Band gap and electron affinity of films with (11-20) faces

This section looks at 7 films with (11-20) faces. For each of them, the band gap and electron affinity were calculated with revPBE, using PySCF 2.15.1. For the relaxation of the crystal structures, PBE was used, a different method from the one behind these values.

| crystal | crystal structure | film | band gap (eV) | electron affinity (eV) |
|---|---|---|---|---|
| Cd3SeS2(11-20) | P3m1 | 4.3 Å | 2.23 | 3.593 |
| GaInAsN(11-20) | P3m1 | 3.8 Å | 1.75 | 3.495 |
| Al2GaSb2As(11-20) | P3m1 | 4.3 Å | 1.58 | 3.484 |
| AlInAsP(11-20) | P3m1 | 10.3 Å | 1.31 | 3.807 |
| HgZnTe2(11-20) | R3m | 6.8 Å | 1.28 | 3.775 |
| B2SbP(11-20) | P3m1 | 8.7 Å | 0.45 | 4.324 |
| B2PN(11-20) | R3m | 7.3 Å | 0.28 | 4.736 |

On the whole, the electron affinity tends to be smaller where the band gap is larger. Cd3SeS2(11-20) and Al2GaSb2As(11-20) go against this tendency. Cd3SeS2(11-20) has the larger band gap of the two (2.23 eV against 1.58 eV), but its electron affinity (3.593 eV) is larger than that of Al2GaSb2As(11-20) (3.484 eV).